**Work function, surface energy and density of states near the Fermi level of films with (110) faces that contain selenium**

For 7 films with (110) faces that contain selenium, the work function, surface energy and density of states near the Fermi level were calculated at the PBEsol level using VASP. The results are collected in the following table.

| crystal | crystal structure | film | work function (eV) | surface energy (J/m²) | DOS within 0.2 eV of the Fermi level (states/eV per atom) |
|---|---|---|---|---|---|
| AgSe(110) | zinc blende | 10.3 Å | 5.81 | 0.324 | 0.9 |
| Cd2SeS(110) | P4/mmm | 11.0 Å | 5.15 | 0.303 | 0.1 |
| PdSe2(110) | Pa-3 | 9.0 Å | 4.92 | 0.665 | 0.6 |
| CdSnSe2(110) | P4/mmm | 8.7 Å | 4.21 | 0.311 | 0.1 |
| Ta4SeS(110) | P4mm | 7.1 Å | 4.18 | 1.654 | 0.8 |
| Ti5Te2Se2(110) | C2/m | 13.4 Å | 3.59 | 1.438 | 1.0 |
| LaSe(110) | rock salt | 6.4 Å | 2.47 | 0.979 | 0.6 |

A higher density of states near the Fermi level mostly goes with a higher surface energy in this table. An exception: AgSe(110) has a higher density of states near the Fermi level than LaSe(110) (0.9 states/eV per atom and 0.6 states/eV per atom), but the surface energy of AgSe(110), 0.324 J/m², is lower than that of LaSe(110), 0.979 J/m².